A table of density, band gap and lattice parameter a for crystals of space group P6_3/mmc that contain selenium

We calculated the density, band gap and lattice parameter a of 7 crystals of space group P6_3/mmc that contain selenium with r2SCAN+D3(BJ), using the unnamed plane-wave code. The results are shown in the table below. Unlike the other columns, the mean atomic mass needs no calculation of this kind. We can work it out from the formula alone.

```
crystal  mean atomic mass (u)  density (g/cm³)  band gap (eV)   a (Å)
VSe2                       70             5.67            0.2  3.3272
TaSe2                     113             8.43            0.0  3.4471
WSe2                      114             9.22            1.1  3.2971
MoSe2                      85             6.87            1.0  3.3011
NaAuSe                    100             7.52            0.0  4.4047
InSe                       97             5.42            0.9  4.0211
NbSe2                      84             6.23            0.0  3.4589
```

As a rule, crystals with a larger lattice parameter a have a smaller band gap, though the rule does not hold in every case. InSe does not follow this pattern. Its lattice parameter a of 4.0211 Å is larger than the 3.4471 Å of TaSe2, yet its band gap, 0.9 eV, is larger than that of TaSe2 (0.0 eV). The crystal with the largest lattice parameter a is NaAuSe (4.4047 Å), and the one with the smallest lattice parameter a is WSe2 (3.2971 Å). VSe2 and WSe2 have nearly the same lattice parameter a, 3.3272 Å and 3.2971 Å, but their band gap differs clearly: 0.2 eV against 1.1 eV.